**Calculated density of states near the Fermi level and surface energy of films that contain silicon**

The 11 films that contain silicon below are listed with their density of states near the Fermi level and surface energy, computed by PBEsol in VASP.

| crystal | crystal structure | film | DOS within 0.2 eV of the Fermi level (states/eV per atom) | surface energy (J/m²) |
|---|---|---|---|---|
| Si2Ge3C(11-20) | P3m1 | 5.6 Å | 0.267 | 0.835 |
| AgIrSi2(100) | Pmn2_1 | 3.6 Å | 0.354 | 1.331 |
| ZrSi(110) | NiAs type | 9.6 Å | 0.401 | 1.368 |
| LaIrSi3(100) | I4mm | 8.5 Å | 0.479 | 1.438 |
| Ti2SiGe3(100) | C2 | 4.3 Å | 0.754 | 1.451 |
| TiVSi2Ge2(100) | C2 | 8.3 Å | 0.650 | 1.803 |
| HfCoSi(110) | half-Heusler | 4.0 Å | 0.866 | 2.015 |
| Co2NiMo2Si4(11-20) | P3m1 | 3.7 Å | 0.794 | 2.091 |
| WSiGe(100) | Ibam | 8.0 Å | 0.656 | 2.188 |
| W3Si4Ge2(010) | C2/m | 9.2 Å | 0.528 | 2.293 |
| ZrIr2MoSi2(010) | Pmc2_1 | 14.5 Å | 0.698 | 2.794 |

The table shows a broad positive relation between density of states near the Fermi level and surface energy: a higher density of states near the Fermi level usually accompanies a higher surface energy. A deviation: Ti2SiGe3(100) has density of states near the Fermi level 0.754 states/eV per atom and surface energy 1.451 J/m², while W3Si4Ge2(010) has density of states near the Fermi level 0.528 states/eV per atom and surface energy 2.293 J/m². Although the density of states near the Fermi level of Ti2SiGe3(100) is higher, its surface energy is lower. ZrIr2MoSi2(010) has the highest surface energy in the table, 2.794 J/m². The lowest is that of Si2Ge3C(11-20), 0.835 J/m².